# Table of change in volume per atom, density of states near the Fermi level and distance to the site's neighbours for point defects in crystals that contain niobium

The table lists change in volume per atom, density of states near the Fermi level and distance to the site's neighbours for 10 point defects in crystals that contain niobium, all calculated with r2SCAN in VASP.

```
crystal      crystal structure                      defect  change in volume (%)  DOS within 0.4 eV of the Fermi level (states/eV per atom)  mean distance to neighbours (Å)
Ti2NbN3                   Pmmm                     16.7% C                   1.0                                                       0.41                            2.138
NbSi2C3                   P3m1   P-doped, cell of 24 atoms                   4.2                                                       0.28                            2.250
Ta3Nb2N5                  Amm2                       10% S                   4.4                                                       0.13                            2.347
HfNbCN                     R3m   O-doped, cell of 28 atoms                   0.4                                                       0.31                            2.360
TaNbN                     P31m                    11.1% Sb                   1.6                                                       0.38                            2.476
TiNbSi4                   Amm2                      25% Ge                   3.2                                                       0.40                            2.626
Nb4CoSi                 P4/mcc  As-doped, cell of 24 atoms                   0.6                                                       0.81                            2.687
NbCo2              cubic Laves  Mo-doped, cell of 24 atoms                  -0.6                                                       1.46                            2.769
NbRu3               Cu3Au type                      25% Zr                   1.5                                                       1.07                            2.809
Ti3Nb3Al2C4               P3m1                      25% Hg                   1.7                                                       0.35                            3.092
```

On the whole, a larger change in volume per atom went with a lower density of states near the Fermi level in this table. Against this tendency, TiNbSi4 with 25% Ge had a larger change in volume per atom than O-doped HfNbCN (3.2 % and 0.4 %) but a higher density of states near the Fermi level (0.40 states/eV per atom and 0.31 states/eV per atom). At the top of the range in change in volume per atom stood Ta3Nb2N5 with 10% S with 4.4 %, and at the bottom Mo-doped NbCo2 with -0.6 %.